The table holds calculated band gap, formation energy, mean nearest-neighbour distance and density for 16 crystals of space group Fm-3m. The method was r2SCAN, and the program was VASP 6.6.1.

<table>
<tr><th>crystal</th><th>band gap (eV)</th><th>formation energy (eV/atom)</th><th>mean nearest-neighbour distance (Å)</th><th>density (g/cm³)</th></tr>
<tr><td>Ba3Ca</td><td>0.00</td><td>0.0249</td><td>4.2441</td><td>3.19</td></tr>
<tr><td>Cs3As</td><td>1.22</td><td>−0.3923</td><td>3.8371</td><td>4.52</td></tr>
<tr><td>Rb2LiSbI6</td><td>1.98</td><td>−1.2390</td><td>3.2113</td><td>4.17</td></tr>
<tr><td>Cd7Ag</td><td>0.00</td><td>0.0188</td><td>3.0893</td><td>8.91</td></tr>
<tr><td>Cs2SeBr6</td><td>2.10</td><td>−1.2210</td><td>2.8731</td><td>4.26</td></tr>
<tr><td>Na2TaBr6</td><td>0.00</td><td>−1.3467</td><td>2.7958</td><td>4.26</td></tr>
<tr><td>K2SnCl6</td><td>2.98</td><td>−1.7005</td><td>2.6842</td><td>2.72</td></tr>
<tr><td>MnNi6Sn</td><td>0.00</td><td>−0.1387</td><td>2.5676</td><td>9.12</td></tr>
<tr><td>ThGa12</td><td>0.00</td><td>0.0263</td><td>2.4593</td><td>6.19</td></tr>
<tr><td>KNa2InF6</td><td>5.29</td><td>−2.7353</td><td>2.3263</td><td>2.86</td></tr>
<tr><td>Ba2ScBiO6</td><td>2.30</td><td>−2.7129</td><td>2.2725</td><td>7.01</td></tr>
<tr><td>K2SnF6</td><td>6.48</td><td>−2.9394</td><td>2.1965</td><td>3.48</td></tr>
<tr><td>Rb2TaNbO6</td><td>2.12</td><td>−2.7925</td><td>2.1870</td><td>6.81</td></tr>
<tr><td>Ba2NiWO6</td><td>2.48</td><td>−2.6506</td><td>2.1368</td><td>7.73</td></tr>
<tr><td>K2CoF6</td><td>0.75</td><td>−2.4792</td><td>2.0759</td><td>3.12</td></tr>
<tr><td>Ba2SrSO6</td><td>4.20</td><td>−2.4111</td><td>2.0096</td><td>5.93</td></tr>
</table>

Ba3Ca has the largest mean nearest-neighbour distance in the table, 4.2441 Å. The smallest mean nearest-neighbour distance belongs to Ba2SrSO6, with 2.0096 Å. Sort the crystals by formation energy. The mean nearest-neighbour distance then mostly grows as well. So a higher formation energy tends to mean a larger mean nearest-neighbour distance. ThGa12 has a higher formation energy than Rb2LiSbI6 (0.0263 eV/atom against −1.2390 eV/atom). Yet its mean nearest-neighbour distance is smaller: 2.4593 Å against 3.2113 Å.